## Calculated distance to the site's neighbours and change in volume per atom of point defects in crystals that contain aluminium

Data: distance to the site's neighbours and change in volume per atom of 8 point defects in crystals that contain aluminium, each value calculated in tblite 0.8.0 with GFN1-xTB.

```
crystal      crystal structure                                             defect  mean distance to neighbours (Å)  change in volume (%)
AlGa2BAs4                 P3m1                         Ge-doped, cell of 72 atoms                           2.4084                 0.363
AlGa5As6                  P3m1                         Hg-doped, cell of 36 atoms                           2.6985                 0.810
AlGa2In2P5                 R3m                         Zn-doped, cell of 30 atoms                           2.5471                 0.936
Al2Ga2SbAs3               Pmm2                         Te-doped, cell of 32 atoms                           2.6782                 0.990
Al3Ga4As7                   Cm                         Ge-doped, cell of 28 atoms                           2.6164                 1.076
GaAlAs2                     Cm  6.25% Se, −0.8% biaxial strain in the (100) plane                           2.5606                 1.179
AlGaAsP                   Pmm2                                           12.5% Se                           2.5423                 2.869
AlGa2As3                  P3m1                                           4.17% Bi                           2.6078                 2.965
```

Between the distance to the site's neighbours and the change in volume per atom there is no clear relation in this data.